Below are effective electron mass and effective hole mass of 13 crystals of three elements, calculated with PBE+D3(BJ) using VASP. Mean atomic masses are from the formulas, not from the runs.

```
crystal	mean atomic mass (u)	electron mass (mₑ)	hole mass (mₑ)
KMgH3 (cubic perovskite)	13	0.4	0.69
ZnSiO3 (C2/m)	28	0.4	1.47
Mg3CdO4 (P-43m)	31	0.3	1.49
Al2SeS (P2_1/m)	41	1.2	0.49
ZrBrN (R-3m)	62	0.8	0.87
Ga8Se7S (Cm)	71	0.1	0.22
Mo2Se3S (P-3m1)	77	0.6	0.93
In2SeS (Cm)	85	0.1	0.19
In2TeSe (Cm)	109	0.1	0.20
BiTeF (P6_3mc)	119	0.3	0.41
LiAuI4 (P2_1/c)	119	0.6	0.99
LaAsI6 (R3)	122	1.5	1.71
CdHg3I8 (Pmm2)	144	0.2	0.47
```

A larger effective hole mass usually goes with a larger effective electron mass. One exception is Mg3CdO4. Its effective hole mass is larger than that of Al2SeS (1.49 mₑ vs 0.49 mₑ), but its effective electron mass is smaller (0.3 mₑ vs 1.2 mₑ). ZnSiO3 and ZrBrN also break the trend: ZnSiO3 has the larger effective hole mass (1.47 mₑ against 0.87 mₑ), yet its effective electron mass is smaller (0.4 mₑ against 0.8 mₑ).